# Elastic constant C33, elastic constant C11, Debye temperature and volume per atom of crystals that contain tellurium

Listed below are 8 crystals that contain tellurium, each with its elastic constant C33, elastic constant C11, Debye temperature and volume per atom, all calculated with SevenNet-0 as implemented in SevenNet.

```
crystal     structure  C33 (GPa)  C11 (GPa)  elastic Debye temperature (K)  volume per atom (Å³)
Zn4TeSe2S        P3m1         96       81.7                         228.55                24.209
ScTe        NiAs type        110       77.7                         233.81                25.603
Hg2TeSe        P4/mmm         65       70.2                         118.64                26.950
Cd6TeSeS4        P3m1         73       63.8                         181.16                28.370
Eu2TeSe          R-3m         59       58.5                         183.59                32.329
Sn4PbTe4Se     I4/mmm        102       65.1                         183.96                32.377
Cd8Te4Se3S       P3m1         59       47.7                         139.85                32.602
CuSbTe2         P-4m2         56       50.9                          90.26                33.068
```

- CuSbTe2 stands at the upper end of the range, with a volume per atom of 33.068 Å³, and Zn4TeSe2S at the lower end, with 24.209 Å³.
- The table shows a broad inverse tendency: where the elastic constant C11 is higher, the volume per atom is usually smaller.
- Sn4PbTe4Se departs from this trend. Its elastic constant C11 is higher than that of Cd6TeSeS4 (65.1 GPa against 63.8 GPa), yet its volume per atom is larger (32.377 Å³ against 28.370 Å³).